The following table presents calculated values of the mean nearest-neighbour distances for 13 crystals of space group R-3m. The calculations were performed in VASP with PBEsol. Whereas the other quantities were calculated, the mean atomic mass is fixed by the chemical formula.

```
crystal	mean atomic mass (u)	mean nearest-neighbour distance (Å)
Mg3Zn4CdO8	35.93	2.1280
CoNi4Si10	38.30	2.3049
Co3Rh	69.93	2.4636
In3Cu	102.00	2.7994
AuAsO2	75.97	2.0672
NbNi	75.80	2.6920
Sn6SbAs3	105.88	2.9092
HfZnN2	67.97	2.2012
ZrTa2B6	57.55	2.0078
LaTaSe2O2	84.97	2.4569
HgPbS2	117.98	2.8026
AlRuN2	39.02	2.0430
Zn2PF	45.18	2.4325
```

The mean nearest-neighbour distance and the mean atomic mass tend to increase together: crystals with a larger mean nearest-neighbour distance mostly show a higher mean atomic mass. Zn2PF departs from this tendency: its mean nearest-neighbour distance is larger than that of AuAsO2 (2.4325 Å against 2.0672 Å), yet its mean atomic mass is lower (45.18 u against 75.97 u). A further exception is found for Mg3Zn4CdO8 and ZrTa2B6. Although Mg3Zn4CdO8 has the larger mean nearest-neighbour distance (2.1280 Å against 2.0078 Å), its mean atomic mass of 35.93 u is lower than that of ZrTa2B6, which is 57.55 u. LaTaSe2O2 and Zn2PF have nearly the same mean nearest-neighbour distance (2.4569 Å and 2.4325 Å), yet their mean atomic mass differs clearly (84.97 u against 45.18 u).